**The work function and density of states near the Fermi level of films that contain silicon**

The table below holds the work function and density of states near the Fermi level of 10 films that contain silicon. All values were calculated with PBE in PySCF 2.15.1. All structures used here had previously been relaxed with PBEsol.

| crystal | crystal structure | film | work function (eV) | DOS within 0.2 eV of the Fermi level (states/eV per atom) |
|---|---|---|---|---|
| Pt2Si(101) | I4/mmm | 9.8 Å | 5.045 | 0.3 |
| SnGeSiC(11-20) | P3m1 | 5.6 Å | 5.010 | 0.3 |
| WMo2Si6(001) | Immm | 9.6 Å | 4.895 | 0.5 |
| Pt2SiGe(100) | Pmn2_1 | 7.3 Å | 4.741 | 0.4 |
| WSi2(001) | I4/mmm | 15.6 Å | 4.543 | 0.4 |
| NbW2Si6(001) | Fmmm | 13.7 Å | 4.536 | 0.5 |
| TaSi2(0001) | P6_222 | 10.9 Å | 4.354 | 0.7 |
| Pd2SiGe(100) | Pmn2_1 | 6.9 Å | 4.347 | 0.4 |
| NbSi2(0001) | P6_222 | 6.6 Å | 4.244 | 0.9 |
| HfTaSi(010) | Ima2 | 12.6 Å | 3.483 | 0.8 |

As a tendency, crystals whose density of states near the Fermi level is higher have a smaller work function. The tendency does not hold for WMo2Si6(001) and Pd2SiGe(100): the density of states near the Fermi level of WMo2Si6(001) is higher (0.5 states/eV per atom against 0.4 states/eV per atom), but its work function, 4.895 eV, is larger than that of Pd2SiGe(100), 4.347 eV.